Crystals of space group C2/m that contain oxygen: calculated electronic permittivity, static permittivity and minimum optical phonon frequency

For 15 crystals of space group C2/m that contain oxygen, the electronic permittivity, static permittivity and minimum optical phonon frequency given below were obtained from PBEsol calculations performed with VASP 6.6.1.

```
crystal    electronic relative permittivity  static relative permittivity  min. optical phonon at Γ (cm⁻¹)
Zr2HfTiO8                               5.7                         98.79                            77.85
TiO2                                    6.1                         30.96                           121.36
Sr2HfSnO6                               4.3                         22.51                            73.79
LiNbO3                                  4.4                         17.86                            64.01
Sc2O3                                   4.7                         20.07                           100.64
Sr2PtTeO6                               3.9                         12.73                            49.26
V2ZnO6                                  6.3                         23.43                            76.47
Sr2PtSeO6                               4.1                         10.57                            88.51
NaLiAl2O4                               3.0                         12.71                           180.62
SiGe3O8                                 4.1                         13.25                           167.80
ScInO3                                  4.6                         18.51                            55.11
Al2O3                                   3.2                          8.78                           185.70
Sr4TiSnO8                               4.4                         25.94                            61.15
Li5SbO5                                 3.3                         11.41                           174.30
Sr2PtSO6                                3.9                          9.91                           105.91
```

The static permittivity tends to be higher where the electronic permittivity is higher, although the trend is not strict. One departure from the trend involves Sr2PtSO6 and NaLiAl2O4: Sr2PtSO6 has the higher electronic permittivity of the two (3.9 versus 3.0) but the lower static permittivity (9.91 versus 12.71). The static permittivity is highest for Zr2HfTiO8 (98.79) and lowest for Al2O3 (8.78).